In the table below, 8 crystals of two elements are listed together with their minimum direct gap, effective hole mass and mean nearest-neighbour distance, which were calculated with mBEEF using VASP.

| crystal | structure | minimum direct gap (eV) | hole mass (mₑ) | mean nearest-neighbour distance (Å) |
|---|---|---|---|---|
| TiO2 | I4_1/amd | 2.93 | 1.523 | 1.933 |
| BP | wurtzite | 3.07 | 0.355 | 1.950 |
| SiO2 | P4_12_12 | 6.28 | 1.794 | 1.605 |
| MgSe | zinc blende | 3.79 | 0.630 | 2.571 |
| BeO | P4_2/mnm | 8.47 | 1.223 | 1.615 |
| CdSe | zinc blende | 1.22 | 0.266 | 2.670 |
| CdS | wurtzite | 1.89 | 0.480 | 2.560 |
| KN3 | R-3m | 4.62 | 2.462 | 1.600 |

- Crystals with a larger effective hole mass mostly have a smaller mean nearest-neighbour distance.
- This does not hold for MgSe and BP. The effective hole mass of MgSe is larger (0.630 mₑ against 0.355 mₑ), but its mean nearest-neighbour distance is larger (2.571 Å against 1.950 Å).
- A mean effective hole mass of 1.513 mₑ is found for the 3 crystals that contain oxygen, compared with 0.839 mₑ for the rest.
- Of the crystals listed, KN3 has the largest effective hole mass, at 2.462 mₑ, and CdSe the smallest, at 0.266 mₑ.